### Table of maximum zone-centre phonon frequency without LO shift, lattice parameter a and minimum optical phonon frequency for crystals of space group Pm-3n

Here we collect the maximum zone-centre phonon frequency without LO shift, lattice parameter a and minimum optical phonon frequency of 7 crystals of space group Pm-3n. The values come from calculations with PBE, run in CP2K 2026.2. The mean atomic mass is not a calculated result. It follows from the formula.

| crystal | max. phonon at Γ, no LO shift (cm⁻¹) | a (Å) | min. optical phonon at Γ (cm⁻¹) | mean atomic mass (u) |
|---|---|---|---|---|
| Nb3Sb | 232.03 | 5.31 | 100.0 | 100.1 |
| OsMo3 | 276.83 | 4.98 | 90.8 | 119.5 |
| Ti3Ir | 319.99 | 5.01 | 114.4 | 84.0 |
| TiMo3 | 277.27 | 5.05 | 115.4 | 83.9 |
| Nb3Pt | 262.84 | 5.18 | 67.5 | 118.4 |
| PtMo3 | 252.14 | 5.02 | 89.6 | 120.7 |
| AlMo3 | 342.48 | 4.98 | 155.3 | 78.7 |

Ti3Ir and PtMo3 match closely in lattice parameter a (5.01 Å, 5.02 Å). Yet the maximum zone-centre phonon frequency without LO shift of Ti3Ir is 319.99 cm⁻¹, while that of PtMo3 is 252.14 cm⁻¹. The lattice parameter a and the maximum zone-centre phonon frequency without LO shift tend to move in opposite directions. A larger lattice parameter a usually goes with a lower maximum zone-centre phonon frequency without LO shift. An exception is Ti3Ir. Its lattice parameter a of 5.01 Å is larger than the 4.98 Å of OsMo3. Its maximum zone-centre phonon frequency without LO shift of 319.99 cm⁻¹ is higher than the 276.83 cm⁻¹ of OsMo3. The 4 crystals that contain molybdenum have a mean lattice parameter a of 5.01 Å. The others have a mean of 5.17 Å.